## Computed maximum shift of a host atom, defect formation energy and maximum gap near the Fermi level in a set of point defects in crystals that contain rubidium

The table below lists maximum shift of a host atom, defect formation energy and maximum gap near the Fermi level for 12 point defects in crystals that contain rubidium, calculated with r2SCAN in the unnamed code.

| crystal | crystal structure | defect | max. shift of a host atom (Å) | defect formation energy (eV) | max. gap near the Fermi level (eV) |
|---|---|---|---|---|---|
| RbMgF3 | cubic perovskite | Rb vacancy, cell of 39 atoms | 0.050 | 7.338 | 8.3 |
| RbCaF3 | cubic perovskite | F vacancy, cell of 39 atoms | 0.118 | 6.777 | 5.5 |
| RbAsF6 | R-3 | F vacancy, cell of 23 atoms | 0.193 | 4.272 | 2.8 |
| Rb2SnO2 | P2_12_12_1 | Rb vacancy (4-fold site), cell of 39 atoms | 0.420 | 2.757 | 2.7 |
| Rb3KH2F2 | I4/mmm | H vacancy, cell of 31 atoms | 0.101 | 1.138 | 2.2 |
| RbInS2 | I4/mcm | S vacancy, cell of 31 atoms | 0.239 | 2.823 | 1.8 |
| Rb2MnS2 | Ibam | Mn vacancy, cell of 29 atoms | 0.586 | 2.885 | 1.8 |
| RbAuIBr2 | P-1 | Br vacancy (4-fold site), cell of 29 atoms | 3.308 | 1.374 | 1.5 |
| Rb2SnBr3Cl3 | Fmm2 | Cl interstitial, cell of 37 atoms | 0.494 | 1.905 | 1.4 |
| ThRbCuS3 | Cmcm | H interstitial, cell of 37 atoms | 0.086 | 1.926 | 1.3 |
| CsRbNi2Cl6 | P-6m2 | Cl vacancy (site 1 of 2), cell of 29 atoms | 0.155 | 2.697 | 1.1 |
| RbSn2AsBr2 | P-6m2 | Sn vacancy, cell of 23 atoms | 1.004 | -0.130 | 0.7 |

The largest maximum gap near the Fermi level in the table is that of the Rb vacancy in RbMgF3, at 8.3 eV, and the smallest is that of the Sn vacancy in RbSn2AsBr2, at 0.7 eV. A larger maximum gap near the Fermi level mostly goes together with a higher defect formation energy in this table. One departure from this concerns the H vacancy in Rb3KH2F2 and the Cl vacancy in CsRbNi2Cl6. Although the maximum gap near the Fermi level of the H vacancy in Rb3KH2F2 is larger, at 2.2 eV against 1.1 eV, its defect formation energy is lower, at 1.138 eV against 2.697 eV. Averaged over the 4 crystals that contain fluorine, the maximum gap near the Fermi level is 4.7 eV, against 1.5 eV for the remaining crystals. Each defect is neutral. Atoms added or removed are exchanged with the pure elements, and the energies refer to this.